**Shear modulus and mean nearest-neighbour distance for crystals of two elements**

ABINIT 10.8.3 calculations with PBE+D3(BJ) gave the shear modulus and mean nearest-neighbour distance of the 10 crystals of two elements tabulated below.

```
crystal    structure  shear modulus (GPa)  mean nearest-neighbour distance (Å)
ZnO         wurtzite                39.15                                1.983
CsCl       CsCl type                 9.58                                3.589
RbF        rock salt                13.91                                2.845
MgTe       rock salt                35.98                                2.939
RbF        CsCl type                14.56                                2.960
ZnO        rock salt                67.42                                2.146
CsBr       CsCl type                 8.90                                3.732
InP      zinc blende                31.78                                2.553
BP       zinc blende               168.93                                1.952
MgBr2      CdI2 type                11.52                                2.672
```

The shear modulus ranges from 8.90 GPa for CsBr to 168.93 GPa for BP. Crystals with a higher shear modulus mostly have a smaller mean nearest-neighbour distance. Against this, MgTe has a higher shear modulus than MgBr2 (35.98 GPa against 11.52 GPa) but a larger mean nearest-neighbour distance (2.939 Å against 2.672 Å).